### A table of distance to the site's neighbours, change in volume per atom and maximum atomic spin moment for point defects in crystals that contain platinum

Each row of the table below is one of 9 point defects in crystals that contain platinum. The columns give the distance to the site's neighbours, change in volume per atom and maximum atomic spin moment, which we calculated with LDA in VASP 6.6.1.

<table>
<tr><th>crystal</th><th>crystal structure</th><th>defect</th><th>mean distance to neighbours (Å)</th><th>change in volume (%)</th><th>max. spin moment of an atom (μB)</th></tr>
<tr><td>K2PtBr6</td><td>Fm-3m</td><td>S-doped, cell of 36 atoms</td><td>2.28</td><td>-0.831</td><td>0.420</td></tr>
<tr><td>VPt3</td><td>I4/mmm</td><td>16.7% Au</td><td>2.74</td><td>1.646</td><td>0.452</td></tr>
<tr><td>NiPt3</td><td>Cu3Au type</td><td>16.7% Zn</td><td>2.67</td><td>-2.064</td><td>0.530</td></tr>
<tr><td>NiPt</td><td>R-3m</td><td>Ir-doped, cell of 32 atoms</td><td>2.60</td><td>-0.247</td><td>0.714</td></tr>
<tr><td>Co3Ni3Pt2</td><td>P-4m2</td><td>16.7% Cu, +0.8% biaxial strain in the (001) plane</td><td>2.55</td><td>0.307</td><td>1.590</td></tr>
<tr><td>CuPt</td><td>P3m1</td><td>16.7% Co</td><td>2.59</td><td>-0.398</td><td>1.695</td></tr>
<tr><td>K2PtS2</td><td>Immm</td><td>Fe-doped, cell of 35 atoms</td><td>2.23</td><td>-0.501</td><td>1.753</td></tr>
<tr><td>MnGaPt</td><td>P6_3/mmc</td><td>8.33% Ti</td><td>2.77</td><td>0.345</td><td>3.049</td></tr>
<tr><td>FePt3</td><td>P4/mmm</td><td>Al-doped, cell of 32 atoms</td><td>2.72</td><td>0.329</td><td>3.079</td></tr>
</table>

Of all the crystals, MnGaPt with 8.33% Ti had the largest distance to the site's neighbours (2.77 Å), while Fe-doped K2PtS2 had the smallest (2.23 Å). Next we compared the distance to the site's neighbours with the change in volume per atom. Crystals with a larger distance to the site's neighbours mostly had a larger change in volume per atom as well, though not in every case. The trend did not hold for every pair. NiPt3 with 16.7% Zn had the larger distance to the site's neighbours (2.67 Å against 2.55 Å), yet its change in volume per atom (-2.064 %) was smaller than that of Co3Ni3Pt2 with 16.7% Cu (0.307 %).